## Maximum atomic spin moment and distance to the site's neighbours of point defects in crystals that contain manganese

The table covers 11 point defects in crystals that contain manganese. Its columns give the maximum atomic spin moment and distance to the site's neighbours, as calculated with PBE in VASP 6.6.1.

\begin{tabular}{lrrrr}
\hline
crystal & crystal structure & defect & max. spin moment of an atom (μB) & mean distance to neighbours (Å) \\
\hline
MnB2 & P6/mmm & C-doped, cell of 24 atoms & 2.4 & 1.641 \\
Mn2AlB2 & Cmmm & C-doped, cell of 25 atoms & 0.6 & 1.682 \\
YMn2O4 & C2/c & 12.5\% Fe & 4.4 & 2.022 \\
MnCO3 & R-3c & Fe-doped, cell of 40 atoms & 4.5 & 2.170 \\
MnS & R-3m & Ga-doped, cell of 28 atoms & 4.1 & 2.600 \\
MnNi2Sb & Heusler & 12.5\% Li & 3.6 & 2.663 \\
LaMnSi & P4/nmm & 25\% In & 2.1 & 2.682 \\
Mn6FeCu & Pm-3 & 16.7\% Hf & 1.2 & 2.707 \\
Mn2As & P4/nmm & Bi-doped, cell of 24 atoms & 3.2 & 2.743 \\
Mn2Cd3Te5 & R3m & Bi-doped, cell of 30 atoms & 4.3 & 2.796 \\
MnTe2 & Pa-3 & 12.5\% Bi & 3.6 & 2.883 \\
\hline
\end{tabular}

Fe-doped MnCO3 has the largest maximum atomic spin moment in the table (4.5 μB). The smallest belongs to C-doped Mn2AlB2 (0.6 μB). In this table, the maximum atomic spin moment and the distance to the site's neighbours show no clear relation.